# Effective electron mass, lattice parameter a and effective hole mass of crystals with the wurtzite structure

The table lists the effective electron mass, lattice parameter a and effective hole mass of 8 crystals with the wurtzite structure, calculated with LAK in VASP 6.6.1.

```
crystal	electron mass (mₑ)	a (Å)	hole mass (mₑ)
CdSe	0.11	4.42	0.32
AlSb	0.17	4.42	0.22
MgTe	0.20	4.61	0.52
GaP	0.21	3.89	0.30
MgS	0.29	4.02	0.83
AlN	0.32	3.11	0.71
AlAs	0.33	4.04	0.33
AlP	0.34	3.88	0.48
```

The lattice parameter a ranges from 3.11 Å for AlN up to 4.61 Å for MgTe. A larger effective electron mass usually goes with a smaller lattice parameter a in this set. The trend fails for AlAs against GaP: AlAs leads in effective electron mass (0.33 mₑ against 0.21 mₑ), but its lattice parameter a is larger (4.04 Å against 3.89 Å). Replacing one element by the next in its group raises the lattice parameter a each time: AlN 3.11 Å, AlP 3.88 Å, AlAs 4.04 Å, AlSb 4.42 Å.